### On the mean nearest-neighbour distance, density and band gap of crystals of space group Immm

For 16 crystals of space group Immm, the mean nearest-neighbour distance, density and band gap were calculated in CP2K with LDA, and the table collects the results. Unlike the other columns, the mean atomic mass was fixed by the formula alone.

| crystal | mean atomic mass (u) | mean nearest-neighbour distance (Å) | density (g/cm³) | band gap (eV) |
|---|---|---|---|---|
| Mg3Zn2O5 | 28 | 2.0961 | 5.04 | 2.59 |
| SiSn3O8 | 43 | 1.8834 | 6.65 | 1.65 |
| Ge3SnO8 | 39 | 1.8820 | 6.60 | 1.54 |
| GeSn3O8 | 46 | 1.9443 | 6.97 | 1.14 |
| AlNiF5 | 26 | 1.7840 | 3.98 | 0.29 |
| ZrTi2N3 | 38 | 2.1036 | 6.36 | 0.00 |
| CoNi2Si6 | 38 | 2.2822 | 5.14 | 0.00 |
| YSc2N3 | 37 | 2.2361 | 5.12 | 0.00 |
| VNi2 | 56 | 2.4589 | 8.75 | 0.00 |
| Sn3Se2S | 91 | 2.8913 | 6.09 | 0.00 |
| InSb | 118 | 2.9834 | 7.49 | 0.00 |
| Pb3Se2S | 135 | 2.9437 | 8.58 | 0.00 |
| AlMo3 | 79 | 2.6243 | 8.83 | 0.00 |
| Co4NiSi10 | 38 | 2.2728 | 5.20 | 0.00 |
| Ge3Se2S | 68 | 2.6972 | 5.59 | 0.00 |
| Co2MoB4 | 37 | 1.9069 | 7.75 | 0.00 |

- For mean nearest-neighbour distance, the extremes were InSb at 2.9834 Å and AlNiF5 at 1.7840 Å.
- A higher mean atomic mass tended to go with a larger mean nearest-neighbour distance.
- SiSn3O8 and YSc2N3 went against this. SiSn3O8 had the higher mean atomic mass, 43 u against 37 u, but its mean nearest-neighbour distance, 1.8834 Å, was smaller than the 2.2361 Å of YSc2N3.
- A further exception appeared when Ge3SnO8 was compared with Mg3Zn2O5. Despite the higher mean atomic mass of Ge3SnO8 (39 u, against 28 u for Mg3Zn2O5), the mean nearest-neighbour distance of Ge3SnO8 came out smaller: 1.8820 Å for Ge3SnO8 and 2.0961 Å for Mg3Zn2O5.
- The series Ge3Se2S 2.6972 Å, Sn3Se2S 2.8913 Å, Pb3Se2S 2.9437 Å differed in one element only, taken down a group, and the mean nearest-neighbour distance rose throughout.

With LDA, calculated band gaps tend to come out smaller than measured values.